Calculated values of effective hole mass, effective electron mass and minimum direct gap are given for 11 crystals that contain nitrogen. The calculations used vdW-DF-C09 in SIESTA. Mean atomic masses are taken from the formulae, not from the calculations.

```
crystal    structure  mean atomic mass (u)  hole mass (mₑ)  electron mass (mₑ)  minimum direct gap (eV)
ZnSiN2           R3m                  30.4            0.55                 0.2                      0.7
NaCNO            R3m                  16.3            2.27                 0.6                      4.6
ScAlN2        P4/mmm                  25.0            0.30                 0.2                      0.6
YGa5N6            Cm                  43.5            1.41                 0.2                      1.7
MgGeN2          R-3m                  31.2            0.68                 0.4                      2.5
NaN3            R-3m                  16.3            2.05                 1.5                      4.2
GaN         wurtzite                  41.9            0.42                 0.2                      1.8
GeSnN2          Ima2                  54.8            0.55                 0.2                      1.5
Al3B3P2N4         Cm                  19.3            1.10                 0.8                      1.6
LiSiNO        Pca2_1                  16.3            2.00                 0.5                      5.6
Ge2N2O        Cmc2_1                  37.9            1.47                 0.3                      2.8
```

As a tendency, a larger effective hole mass goes with a larger minimum direct gap. Compare YGa5N6 with MgGeN2: the effective hole mass is 1.41 mₑ against 0.68 mₑ, so larger for YGa5N6, while the minimum direct gap of YGa5N6 is smaller, 1.7 eV against 2.5 eV. The mean effective hole mass is 1.91 mₑ over the 3 crystals that contain oxygen and 0.88 mₑ over the remainder.